Crystals of four elements: calculated densities of states near the Fermi level

Table 1 gives calculated values of densities of states near the Fermi level for 13 crystals of four elements. The calculations used MS2 and were run in GPAW. The crystal structures were relaxed beforehand with r2SCAN. The mean atomic mass is included for reference. It is obtained from the formula rather than computed.

```
crystal              DOS within 0.2 eV of the Fermi level (states/eV per atom)  mean atomic mass (u)
Ba2VSbN4 (P4mm)                                                           0.25                  62.9
BaSrNb2O6 (P4/mmm)                                                        0.26                  50.7
NbW2CN2 (Pm)                                                              0.34                  83.4
VMoSi3Ge (Amm2)                                                           0.36                  50.6
BaHfGe2Cl (Cc)                                                            0.37                  99.3
In2Ag2Au3Sn3 (Pm)                                                         0.40                 139.2
TiMoSi3Ge (Amm2)                                                          0.40                  50.1
ZrTiVSi3 (Amm2)                                                           0.41                  45.7
TiVCN (R3m)                                                               0.41                  31.2
BaCaPd4Bi4 (I4/mmm)                                                       0.46                 143.9
RuMoCN (P3m1)                                                             0.51                  55.8
Co3PtSi2Sn2 (Pm)                                                          0.52                  83.2
InCoAuBi (Pmn2_1)                                                         0.54                 144.9
```

- The density of states near the Fermi level ranges from 0.25 states/eV per atom for Ba2VSbN4 to 0.54 states/eV per atom for InCoAuBi.
- The mean atomic mass varies without a clear dependence on the density of states near the Fermi level.
- Crystals that contain barium number 4 in this table. Their mean density of states near the Fermi level is 0.34 states/eV per atom, compared with 0.43 states/eV per atom for the others.